Sheets that contain selenium: ionisation energy, band gap and electron affinity

For a first look at sheets that contain selenium, the table shows the ionisation energy, band gap and electron affinity of 6 of them, as calculated with WC in PySCF 2.15.1. The crystal structures themselves come from an earlier relaxation with PBE+D3(BJ), a separate method.

| crystal | form | ionisation energy (eV) | band gap (eV) | electron affinity (eV) |
|---|---|---|---|---|
| PtSe2 | parallel, Se over a deeper Se | 4.81 | 0.2 | 4.6 |
| TiSe2 | turned 180°, Se over Se | 5.97 | 0.3 | 5.7 |
| HfSe2 | 2 layers | 5.63 | 0.5 | 5.2 |
| PtSnSe4 | 2 layers | 5.26 | 0.6 | 4.6 |
| WSe2 | 3 layers | 4.83 | 1.0 | 3.8 |
| MoSe2 | 2 layers | 5.12 | 1.1 | 4.0 |

The highest ionisation energy belongs to TiSe2 (5.97 eV), and the lowest to PtSe2 (4.81 eV). Crystals with a higher ionisation energy mostly have a larger electron affinity as well. Here is one case that does not fit: the ionisation energy is 5.12 eV for MoSe2 and 4.81 eV for PtSe2, while the electron affinity is 4.0 eV for MoSe2 and 4.6 eV for PtSe2, so MoSe2 has the smaller electron affinity of the two.